Table of density and mean nearest-neighbour distance: crystals that contain tellurium

The table below lists the density and mean nearest-neighbour distance of 12 crystals that contain tellurium, as calculated with PET-MAD-S 1.6+D3(BJ) in UPET 0.3.1.

```
crystal           structure  density (g/cm³)  mean nearest-neighbour distance (Å)
K2Te           antifluorite            2.593                                3.498
Mg3Te2S               I-4m2            3.430                                2.628
Li2Te          antifluorite            3.550                                2.780
Cs2TeBr6              Fm-3m            4.475                                2.967
BTe                   P-3m1            5.627                                1.988
Cd2TeSe                Ima2            5.700                                2.694
As2Te3                 R-3m            6.244                                2.861
GeSnSb4Te8               Cm            6.325                                2.971
Zn2CdHgTe4              R3m            6.341                                2.695
CdCu4HgSn2Te8          Amm2            6.362                                2.629
BiSbTeSeS               R3m            6.590                                2.840
BiSbTe3                P2/m            6.975                                3.044
```

The highest density in the table belongs to BiSbTe3, at 6.975 g/cm³, and the lowest to K2Te, at 2.593 g/cm³. There is no obvious connection here between density and mean nearest-neighbour distance. Among the crystals listed, 3 contain antimony. Their density averages 6.630 g/cm³, compared with 4.925 g/cm³ for the others. The density of BTe (5.627 g/cm³) is close to that of Cd2TeSe (5.700 g/cm³). Their mean nearest-neighbour distance, however, differs clearly: 1.988 Å against 2.694 Å.